**Results for gap between filled and empty levels, defect formation energy and maximum shift of a host atom of point defects in crystals that contain sulfur**

Calculated values of the gap between filled and empty levels, defect formation energy and maximum shift of a host atom are reported here for 7 point defects in crystals that contain sulfur. All calculations were carried out in GPAW 26.7.0 at the PBEsol level.

| crystal | crystal structure | defect | gap between filled and empty levels (eV) | defect formation energy (eV) | max. shift of a host atom (Å) |
|---|---|---|---|---|---|
| ZnS | wurtzite | S vacancy, cell of 35 atoms | 1.979 | 2.13 | 0.52 |
| Ga2TeS2 | I4_1md | Te-on-S antisite, cell of 30 atoms | 1.627 | 0.95 | 0.13 |
| Mo4Se7S | – | Mo vacancy (next to 6 Se), sheet, cell of 35 atoms | 0.000 | 6.28 | 0.12 |
| GaS | – | Ga vacancy, sheet, cell of 35 atoms | 0.118 | 1.74 | 1.30 |
| Rb2Li2SeS | P2_1/m | Se interstitial, cell of 25 atoms | 2.560 | 1.03 | 1.20 |
| GaCuS2 | I-42d | Cu interstitial, cell of 33 atoms | 0.000 | 2.37 | 0.20 |
| HfSiS | P4/nmm | Si interstitial, −1% biaxial strain in the (001) plane, cell of 25 atoms | 0.000 | 5.51 | 0.33 |

Where the gap between filled and empty levels is larger, the defect formation energy is mostly lower. Against the trend, a larger gap between filled and empty levels is found for the S vacancy in ZnS than for the Te-on-S antisite in Ga2TeS2 (1.979 eV and 1.627 eV), whereas the defect formation energy of the S vacancy in ZnS is higher: 2.13 eV, compared with 0.95 eV. All defects are neutral. Their energies are given for atoms exchanged with the pure elements.